Table of longitudinal speed of sound, formation energy, volume per atom and Young's modulus for crystals of space group P4/nmm

The calculations used PET-OMat-S as implemented in UPET. They were carried out for 14 crystals of space group P4/nmm. The table gives the resulting longitudinal speed of sound, formation energy, volume per atom and Young's modulus.

```
crystal	longitudinal speed of sound (km/s)	formation energy (eV/atom)	volume per atom (Å³)	Young's modulus (GPa)
SmBiTe	3.2	-1.06	31.268	69.37
KNaTe	3.1	-1.01	35.853	23.42
LaCoNiGe2	4.5	-0.64	17.418	109.62
NaMgAs	4.5	-0.63	23.423	48.14
NaCuSe	3.8	-0.60	19.154	51.55
NbSiAs	6.5	-0.59	16.431	235.76
LaZn2GaAs	3.8	-0.51	20.563	59.63
ThBi2	2.9	-0.50	32.549	64.35
ZrTiAl6	7.3	-0.43	16.623	179.24
YMnGa	4.2	-0.33	19.774	78.33
TiMn2Co4Sb	5.6	-0.20	13.016	206.19
CoRh	5.5	0.05	12.593	284.37
GaIrRe6	4.6	0.07	15.055	250.02
CoAg	4.2	0.22	14.429	104.74
```

Sorted by Young's modulus, the table starts with KNaTe at 23.42 GPa. It ends with CoRh at 284.37 GPa. Crystals with a larger volume per atom mostly have a lower Young's modulus. An exception appears with SmBiTe and NaCuSe. With 31.268 Å³, SmBiTe has the larger volume per atom, while NaCuSe has 19.154 Å³. The Young's modulus of SmBiTe, 69.37 GPa, is higher than the 51.55 GPa of NaCuSe. NbSiAs and CoAg likewise contradict the tendency. Of the two, NbSiAs has the larger volume per atom (16.431 Å³ versus 14.429 Å³). The Young's modulus of NbSiAs (235.76 GPa) is still higher than that of CoAg (104.74 GPa). Taken together, the 3 crystals that contain sodium average 41.04 GPa in Young's modulus. The remaining crystals average 149.24 GPa.